**On the effective hole mass, formation energy and density of crystals that contain aluminium**

The table lists the effective hole mass, formation energy and density of 14 crystals that contain aluminium, calculated with PBEsol in the unnamed plane-wave code. Unlike the other columns, the mean atomic mass was fixed by the formula alone.

```
crystal,structure,mean atomic mass (u),hole mass (mₑ),formation energy (eV/atom),density (g/cm³)
LuYAl2O6,Pmma,41.4,1.004,-3.366,6.878
YSc3Al4In4N12,P3m1,40.0,0.710,-0.933,6.053
Sc3AlInN5,R3m,34.7,0.638,-1.402,5.296
ScAl2InO6,P-3m1,31.0,1.540,-2.839,4.848
Al5In2Sb6As,Cm,83.6,0.134,-0.130,4.697
Zn3Al3SbAs2Se3,Cm,65.5,0.232,-0.489,4.605
YV2AlO8,I-4,28.8,1.641,-2.696,4.601
AlGa2In3P6,C222,58.1,0.192,-0.318,4.252
Al3Ga2InAs4P2,P1,58.1,0.189,-0.381,4.251
Al2GaB2N5,R3m,21.5,0.680,-0.885,4.050
Al4CdAs4S,R3m,55.2,0.278,-0.492,3.965
Al3In2As2P3,R3m,55.3,0.231,-0.365,3.942
ScAl3O6,Cm,22.2,2.148,-3.114,3.828
Al5In2SbAsP5,Cm,51.2,0.366,-0.373,3.667
```

Where the formation energy was higher, the effective hole mass was usually smaller. A counterexample was YV2AlO8 compared with LuYAl2O6. Its formation energy of −2.696 eV/atom exceeded the −3.366 eV/atom of LuYAl2O6, but its effective hole mass of 1.641 mₑ was larger than the 1.004 mₑ of LuYAl2O6.